A look at formation energy, density, band gap and mean nearest-neighbour distance in crystals of space group P3m1

Here are 8 crystals of space group P3m1, with their formation energy, density, band gap and mean nearest-neighbour distance as calculated with revTPSS using VASP.

| crystal | formation energy (eV/atom) | density (g/cm³) | band gap (eV) | mean nearest-neighbour distance (Å) |
|---|---|---|---|---|
| Ga2SbN | −0.0609 | 6.387 | 0.0 | 2.25 |
| GaInAs2 | −0.2011 | 5.397 | 0.0 | 2.51 |
| AlGaInAs3 | −0.2847 | 4.882 | 0.3 | 2.48 |
| GaInP2 | −0.2200 | 4.446 | 0.7 | 2.41 |
| MgZnSe2 | −0.9584 | 4.191 | 1.9 | 2.48 |
| Al2SbP | −0.2509 | 3.470 | 0.5 | 2.46 |
| SiC | −0.3674 | 3.222 | 1.6 | 1.88 |
| Si5Ge | 0.0132 | 2.868 | 0.5 | 2.36 |

On average, the band gap comes to 0.2 eV for the 4 crystals that contain gallium, and to 1.1 eV for the rest. By and large, the larger the band gap, the lower the formation energy. Not every pair fits. With a band gap of 0.7 eV, GaInP2 is ahead of AlGaInAs3 at 0.3 eV, but its formation energy of −0.2200 eV/atom is higher than the −0.2847 eV/atom of AlGaInAs3.